Computed maximum shift of a host atom and outward shift of the neighbours of aluminium vacancies

This table gives the maximum shift of a host atom and outward shift of the neighbours of 7 aluminium vacancies. The values are results of calculations with GFN1-xTB in tblite.

```
crystal     crystal structure                                      defect  max. shift of a host atom (Å)  mean outward shift of neighbours (Å)
AlB3As2P2                 R3m                Al vacancy, cell of 31 atoms                           0.45                                 -0.35
Al6GaAs6P                Imm2  Al vacancy (site 3 of 6), cell of 27 atoms                           0.17                                 -0.13
AlGa4As5                  I-4                Al vacancy, cell of 39 atoms                           0.10                                 -0.10
GaAlAs2                    Cm  Al vacancy (site 2 of 3), cell of 23 atoms                           0.17                                 -0.10
AlGa2As3               Cmc2_1                Al vacancy, cell of 23 atoms                           0.12                                 -0.08
AlGa3SbAs3                 Pm                Al vacancy, cell of 31 atoms                           0.85                                 -0.26
AlInP2                    R3m                Al vacancy, cell of 27 atoms                           2.21                                 -0.69
```

- On the whole, the maximum shift of a host atom is smaller where the outward shift of the neighbours is larger. This is a tendency, not a law.
- The Al vacancy in AlGa2As3 is an exception. Its outward shift of the neighbours is larger than that of the Al vacancy in AlGa4As5 (-0.08 Å against -0.10 Å). Yet its maximum shift of a host atom, 0.12 Å, is larger than that of the Al vacancy in AlGa4As5, 0.10 Å.
- On average, the outward shift of the neighbours is -0.39 Å for the 3 crystals that contain phosphorus, and -0.14 Å for the rest.